The table lists the density of states near the Fermi level and work function of 9 films that contain titanium. All values were calculated with WC in GPAW 26.7.0. Structure relaxation was done with r2SCAN prior to the calculations listed here.

```
crystal         crystal structure    film  DOS within 0.2 eV of the Fermi level (states/eV per atom)  work function (eV)
Ti2AlCu(001)               P2_1/m  22.5 Å                                                        1.1                 4.2
TiFe(110)               CsCl type   8.2 Å                                                        1.0                 4.6
Ti2SiGe(010)                 C2/m   9.1 Å                                                        0.9                 4.1
TiGa3(111)             Cu3Au type   4.5 Å                                                        0.9                 4.4
TiTaC(11-20)                 P3m1   7.6 Å                                                        0.8                 3.4
TiSi(010)                    Cmmm  10.3 Å                                                        0.7                 3.7
TiCu2(001)                   Cmcm  10.9 Å                                                        0.7                 4.5
TiIrSi2(001)               P2_1/m  18.1 Å                                                        0.5                 4.9
ZrTi2N3(10-10)              P-3m1  10.6 Å                                                        0.5                 4.0
```

In this table, the density of states near the Fermi level says little about the work function.